We calculated the minimum direct gap, mean nearest-neighbour distance, density and formation energy of 9 crystals that contain cadmium. The method was HSE06, and the program was VASP 6.6.1.

\begin{tabular}{lrrrrr}
\hline
crystal & structure & minimum direct gap (eV) & mean nearest-neighbour distance (Å) & density (g/cm³) & formation energy (eV/atom) \\
\hline
CdTe & P6\_422 & 0.95 & 2.87 & 6.4 & -0.471 \\
AlCd2AgTe4 & I-42m & 1.76 & 2.71 & 5.5 & -0.543 \\
CdZnS2 & I-42d & 2.59 & 2.40 & 4.5 & -0.836 \\
AlCd2AgS4 & I-42m & 2.54 & 2.37 & 4.3 & -0.822 \\
Cd2SiSnP4 & I-4 & 2.02 & 2.37 & 4.4 & -0.201 \\
In2CdO4 & spinel & 2.61 & 2.19 & 6.9 & -1.537 \\
Mg5CdO6 & P-6m2 & 3.27 & 2.06 & 3.8 & -2.437 \\
AlCdNO & Pmc2\_1 & 2.73 & 1.92 & 5.5 & -1.362 \\
CdSiO3 & R-3 & 4.29 & 1.87 & 6.0 & -2.097 \\
\hline
\end{tabular}

CdTe has the largest mean nearest-neighbour distance in the table, 2.87 Å. CdSiO3 has the smallest, 1.87 Å. As a rule, the minimum direct gap is smaller where the mean nearest-neighbour distance is larger. The rule does not always hold. Among the departures from this tendency is CdZnS2. Its mean nearest-neighbour distance of 2.40 Å exceeds the 2.37 Å of Cd2SiSnP4, whereas its minimum direct gap (2.59 eV) is larger than the 2.02 eV found for Cd2SiSnP4.